We calculate the ionisation energy and electron affinity of 7 sheets that contain tungsten with PBE, using CP2K 2026.2, and collect the results below. The crystal structures come from an earlier relaxation with rev-vdW-DF2.

```
crystal          form  ionisation energy (eV)  electron affinity (eV)
WTe2         2 layers                    3.94                    2.88
WMoTe4   single layer                    4.68                    3.57
WSe2     single layer                    5.01                    3.38
WTeSe        2 layers                    5.11                    3.99
WS2          2 layers                    5.33                    3.89
WO2          4 layers                    6.21                    5.08
WO2F2    single layer                    8.82                    6.79
```

WO2F2 has the largest electron affinity in the table, at 6.79 eV, and WTe2 the smallest, at 2.88 eV. In general, where the ionisation energy is higher, the electron affinity is larger too. The trend fails for WSe2 against WMoTe4: WSe2 leads in ionisation energy (5.01 eV against 4.68 eV), but its electron affinity is smaller (3.38 eV against 3.57 eV). For the 3 crystals that contain tellurium, the electron affinity averages 3.48 eV. The rest average 4.79 eV.